# Calculated density and lattice parameter a of crystals of space group P-43m that contain sulfur

Calculations with MACE-MPA-0+D3(BJ) in MACE supply the density and lattice parameter a of 7 crystals of space group P-43m that contain sulfur, and these values make up the table below. The mean atomic mass requires no calculation of the kind described above, since it is fixed by the formula.

```
crystal,density (g/cm³),mean atomic mass (u),a (Å)
NbCu3S4,4.29,51.47,5.422
Cd4TeS3,5.08,84.18,6.036
Zn4TeS3,4.65,60.66,5.577
Zn4Te3S,5.37,84.55,5.935
VCu3S4,4.07,46.23,5.323
Cd4Te3S,5.58,108.06,6.361
Zn3CdS4,4.36,54.60,5.501
```

The ranking of the crystals by mean atomic mass agrees in every place with their ranking by density. For the 4 crystals that contain tellurium, the mean density amounts to 5.17 g/cm³, compared with 4.24 g/cm³ for the remainder of the table.